### Results for crystals that contain gallium: effective electron mass, volume per atom, minimum direct gap and effective hole mass

For 16 crystals that contain gallium, the effective electron mass, volume per atom, minimum direct gap and effective hole mass were calculated with PBE using VASP, and the results are collected in the table below.

```
crystal	electron mass (mₑ)	volume per atom (Å³)	minimum direct gap (eV)	hole mass (mₑ)
Ga5As4P (I-4m2)	0.026	23.13	0.4	0.07
Ga3As2P (P3m1)	0.038	22.77	0.5	0.09
GaIn5P6 (P-4m2)	0.045	25.47	0.5	0.11
AlGa2As2P (P3m1)	0.069	22.70	0.8	0.15
ScGa3In4N8 (Pm)	0.086	14.25	0.5	0.28
Zn3Ga2O6 (R3m)	0.169	11.60	0.9	0.91
Al6Ga2P7N (Cm)	0.189	19.31	0.6	0.50
Al3Ga2BP6 (P3m1)	0.198	19.38	0.6	0.33
Y2GaInN4 (I-4m2)	0.207	13.34	1.5	0.82
AlGa2InO6 (P-3m1)	0.230	11.06	2.0	1.62
Y3Ga2N5 (R-3m)	0.271	12.79	0.9	0.40
Al2Ga2InP5 (Cm)	0.375	21.86	1.7	0.27
Ga2B3As2N3 (Cm)	0.387	11.28	0.9	0.26
LaGa2BiO6 (R32)	0.415	12.13	2.4	1.50
YSc2Al2GaN6 (C2)	0.418	10.95	1.8	0.44
GaAuO3 (C2/c)	0.981	12.73	1.6	1.21
```

Crystals with a larger volume per atom tend to have a smaller minimum direct gap, although the trend is not perfect. AlGa2As2P and ScGa3In4N8 go against this tendency. The volume per atom is larger for AlGa2As2P (22.70 Å³) than for ScGa3In4N8 (14.25 Å³), whereas the minimum direct gap of AlGa2As2P, 0.8 eV, is larger than that of ScGa3In4N8, 0.5 eV. Al2Ga2InP5 likewise does not follow the trend when set against Zn3Ga2O6. Its volume per atom is larger (21.86 Å³ versus 11.60 Å³), whereas its minimum direct gap is larger (1.7 eV versus 0.9 eV). Of the crystals in the table, GaIn5P6 has the largest volume per atom (25.47 Å³) and YSc2Al2GaN6 the smallest volume per atom (10.95 Å³). The volume per atom hardly distinguishes AlGa2InO6 from Ga2B3As2N3, with 11.06 Å³ against 11.28 Å³. The minimum direct gap, by contrast, is 2.0 eV for AlGa2InO6 and 0.9 eV for Ga2B3As2N3.